The table below gives the volumes per atom of 9 crystals of four elements, calculated with rev-vdW-DF2 in CP2K. Unlike the other columns, the mean atomic mass needs no calculation, since the formula alone fixes it.

| crystal | structure | mean atomic mass (u) | volume per atom (Å³) |
|---|---|---|---|
| Ta3WTe6Se2 | P3m1 | 137.5 | 26.375 |
| Sn4PbTe4S | I4/mmm | 122.5 | 32.618 |
| TiMoTe3Se | P3m1 | 100.9 | 26.104 |
| LaZrNO2 | I2_12_12_1 | 55.2 | 14.241 |
| Ti3Ta2VN6 | Amm2 | 53.4 | 9.688 |
| Ba2ScNbO6 | Fm-3m | 50.9 | 14.213 |
| BaSr2Nb3O9 | P4/mmm | 49.0 | 13.615 |
| InB3P2N2 | Cm | 29.7 | 11.409 |
| Al3In2B3N8 | Pm | 28.4 | 9.881 |

The volume per atom runs from 9.688 Å³ for Ti3Ta2VN6 up to 32.618 Å³ for Sn4PbTe4S. As a rule, the crystals with a larger volume per atom also have a higher mean atomic mass, though the rule is not strict. The tendency does not hold everywhere. Take BaSr2Nb3O9 and Ti3Ta2VN6: BaSr2Nb3O9 has the larger volume per atom, 13.615 Å³ against 9.688 Å³, but its mean atomic mass of 49.0 u is lower than the 53.4 u of Ti3Ta2VN6. If we split the table, the 3 crystals that contain tellurium average 28.366 Å³ in volume per atom, and the rest average 12.175 Å³.